The ionisation energy and mean nearest-neighbour distance below were calculated for 13 films that contain nitrogen with PBEsol, using VASP 6.6.1.

| crystal | crystal structure | film | ionisation energy (eV) | mean nearest-neighbour distance (Å) |
|---|---|---|---|---|
| BN(110) | zinc blende | 7.6 Å | 6.62 | 1.5103 |
| Al2Ga2P2NCl3(100) | – | 10 Å, N at the surface | 6.50 | 2.0636 |
| ZnSiN2(11-20) | R3m | 6.1 Å | 5.70 | 1.7497 |
| GaAlN2(010) | Cm | 4.7 Å | 5.53 | 1.8425 |
| AlGaPN(11-20) | P3m1 | 5.3 Å | 5.43 | 1.9743 |
| InN(110) | zinc blende | 5.3 Å | 5.24 | 2.0881 |
| In2AsN(11-20) | P3m1 | 3.9 Å | 5.16 | 2.1837 |
| AlGaAsN(11-20) | R3m | 7.0 Å | 4.88 | 2.0206 |
| Al2AsN(010) | Cm | 8.9 Å | 4.47 | 2.0034 |
| Sc3In2N5(110) | I4/mmm | 6.8 Å | 4.14 | 2.2097 |
| Sc2AlN3(100) | C2/m | 13.8 Å | 4.11 | 2.0656 |
| YSc3InN5(010) | Imm2 | 9.2 Å | 3.83 | 2.2183 |
| Sc4AlN5(010) | Immm | 4.4 Å | 3.56 | 2.0958 |

On the whole, the mean nearest-neighbour distance is smaller where the ionisation energy is higher. Al2Ga2P2NCl3(100) goes against this: its ionisation energy is higher than that of AlGaPN(11-20) (6.50 eV against 5.43 eV), yet its mean nearest-neighbour distance is larger (2.0636 Å against 1.9743 Å). Likewise, InN(110) has a higher ionisation energy than Al2AsN(010) (5.24 eV against 4.47 eV), yet its mean nearest-neighbour distance is larger, at 2.0881 Å against 2.0034 Å. At 6.62 eV, the ionisation energy of BN(110) is the highest in the table. At 3.56 eV, that of Sc4AlN5(010) is the lowest. Mean ionisation energy: 3.91 eV for the 4 crystals that contain scandium, 5.50 eV for the others. Compare BN(110) and Al2Ga2P2NCl3(100): nearly equal ionisation energy (6.62 eV, 6.50 eV), clearly different mean nearest-neighbour distance (1.5103 Å, 2.0636 Å).